Listed are 15 crystals that contain carbon with their bulk modulus, Young's modulus and elastic constant C11, all calculated with PET-OMAD-S as implemented in UPET 0.3.1.

| crystal | structure | bulk modulus (GPa) | Young's modulus (GPa) | C11 (GPa) |
|---|---|---|---|---|
| CsLuScAsC | P4mm | 31.58 | 27 | 67.7 |
| Y6SiPbC2 | P4/mmm | 80.22 | 154 | 189.2 |
| Sc2Zn2P2C | P-6m2 | 98.30 | 122 | 156.7 |
| CdCO3 | R-3c | 100.22 | 96 | 186.0 |
| TaSi3Ge3C | P3m1 | 100.81 | 115 | 170.1 |
| Si5GeSnC5 | R3 | 166.96 | 280 | 335.0 |
| Zr2Ta2SiC3 | R3m | 199.22 | 236 | 338.8 |
| TaSiC2 | R3m | 205.12 | 232 | 361.1 |
| V2C | P-3m1 | 217.91 | 231 | 426.9 |
| ZrTiCN | P4/mmm | 234.48 | 390 | 462.4 |
| TaC | P6_3/mmc | 254.11 | 225 | 336.4 |
| HfNb3CN3 | Pm-3m | 279.09 | 398 | 614.5 |
| TiMoCN | R3m | 285.52 | 408 | 481.7 |
| TaNbVC3 | I4mm | 287.16 | 413 | 521.8 |
| TaVMo2C4 | R3m | 311.30 | 403 | 509.6 |

TaVMo2C4 has the highest bulk modulus in the table (311.30 GPa), and CsLuScAsC has the lowest bulk modulus (31.58 GPa). Where the elastic constant C11 is higher, the bulk modulus is mostly higher too. Y6SiPbC2 and TaSi3Ge3C go against this tendency: Y6SiPbC2 has the higher elastic constant C11 (189.2 GPa against 170.1 GPa), yet its bulk modulus is lower (80.22 GPa against 100.81 GPa). The 3 crystals that contain vanadium have a mean bulk modulus of 272.12 GPa, the others one of 169.64 GPa.